**The distance to the site's neighbours and maximum gap near the Fermi level of point defects in crystals that contain oxygen as calculated**

This table holds calculated distance to the site's neighbours and maximum gap near the Fermi level for 17 point defects in crystals that contain oxygen. I ran the calculations in VASP 6.6.1 at the r2SCAN level.

| crystal | crystal structure | defect | mean distance to neighbours (Å) | max. gap near the Fermi level (eV) |
|---|---|---|---|---|
| CaWO4 | I4_1/a | Mg-doped, cell of 24 atoms | 2.34 | 4.2 |
| HfO2 | rutile | 25% F | 2.29 | 3.7 |
| MgWO4 | P2/c | Te-doped, cell of 24 atoms | 1.94 | 3.5 |
| AlBiO3 | R3c | Ga-doped, cell of 40 atoms | 1.98 | 3.4 |
| ScInO3 | R-3 | 12.5% Sn | 2.15 | 3.3 |
| ScTaPb2O6 | Pmm2 | 8.33% Cl | 2.74 | 3.0 |
| Mg4SiSnO8 | F-43m | Cd-doped, cell of 28 atoms | 2.24 | 2.8 |
| Na2MoO4 | spinel | N-doped, cell of 28 atoms | 1.84 | 2.6 |
| NaCaBO3 | C2/c | 16.7% Cl | 1.96 | 2.5 |
| ZrSn3O8 | Immm | Si-doped, cell of 24 atoms | 1.87 | 2.5 |
| K2TaNbO6 | Fm-3m | Ba-doped, cell of 40 atoms | 2.82 | 2.3 |
| Al4Bi2O9 | Pbam | Se-doped, cell of 30 atoms | 2.46 | 2.3 |
| Mg3In2SiO8 | Cm | Br-doped, cell of 28 atoms | 2.42 | 2.0 |
| Ga2O3 | C2/m | 25% Sn | 2.04 | 1.1 |
| ScInCu2O4 | P-3m1 | Cl-doped, cell of 32 atoms | 2.25 | 1.0 |
| InCu7O4 | C2/m | Mg-doped, cell of 24 atoms | 1.93 | 0.4 |
| Ca3GeO | Pm-3m | P-doped, cell of 40 atoms | 2.55 | 0.3 |

The maximum gap near the Fermi level ranges from 0.3 eV for P-doped Ca3GeO to 4.2 eV for Mg-doped CaWO4. The maximum gap near the Fermi level and the distance to the site's neighbours do not appear to be related in any clear way here.